### Band gaps for a set of crystals that contain sodium

The table lists the band gaps of 8 crystals that contain sodium, calculated with LDA in CP2K 2026.2. The calculations start from structures that had already been relaxed with PBEsol. The mean atomic mass follows from the formula alone and does not come from the calculations.

\begin{tabular}{lrrr}
\hline
crystal & structure & mean atomic mass (u) & band gap (eV) \\
\hline
Rb2Na & P-3m1 & 65 & 0.000 \\
NaYPb2O6 & P4/mmm & 62 & 0.000 \\
NaYSn2O6 & P4/mmm & 45 & 1.327 \\
NaSbO2 & R-3m & 44 & 0.164 \\
NaYGe2O6 & P4/mmm & 35 & 0.897 \\
Na6TeC & P-6m2 & 35 & 0.000 \\
Na8Ti3SnO12 & C2 & 27 & 2.889 \\
NaYSi2O6 & P4/mmm & 26 & 3.756 \\
\hline
\end{tabular}

As a rule, a higher mean atomic mass goes with a smaller band gap, though the pattern is not strict. The trend does not hold everywhere. Compared with Na6TeC, NaYSn2O6 has a higher mean atomic mass (45 u against 35 u), but its band gap is larger (1.327 eV against 0.000 eV).